Maximum atomic spin moment, formation energy and volume per atom in a set of crystals of space group R-3c

Below you'll find maximum atomic spin moment, formation energy and volume per atom of 10 crystals of space group R-3c, as calculated with PBE+U in VASP 6.6.1. Unlike the other columns, the mean atomic mass follows from the formula alone.

```
crystal,max. spin moment of an atom (μB),formation energy (eV/atom),volume per atom (Å³),mean atomic mass (u)
VBO3,1.9,-2.73,9.4,21.95
Sr3ScCoO6,0.0,-2.97,13.4,42.07
Ba3GdInS6,6.9,-2.07,27.3,79.67
Mg3NiRhO6,1.8,-1.97,11.3,30.05
Sr3VMnO6,4.5,-2.83,14.0,42.25
Sr3LuFeO6,4.2,-3.04,14.5,53.61
Ca3ScCoO6,0.0,-3.05,11.8,29.10
Ba3MnCrO6,4.3,-2.64,15.5,55.90
Sr3Ni2O6,1.8,-2.20,13.1,43.29
Sr3MnIrO6,4.5,-2.48,14.2,55.09
```

If you take the 3 crystals that contain manganese, their maximum atomic spin moment averages 4.4 μB, while the rest come to 2.4 μB. There is a tendency for maximum atomic spin moment and mean atomic mass to rise together: where the maximum atomic spin moment is larger, the mean atomic mass is usually higher too. An exception shows up with VBO3, whose maximum atomic spin moment of 1.9 μB is larger than that of Sr3ScCoO6 (0.0 μB). Its mean atomic mass, 21.95 u, is nonetheless lower than the 42.07 u of Sr3ScCoO6.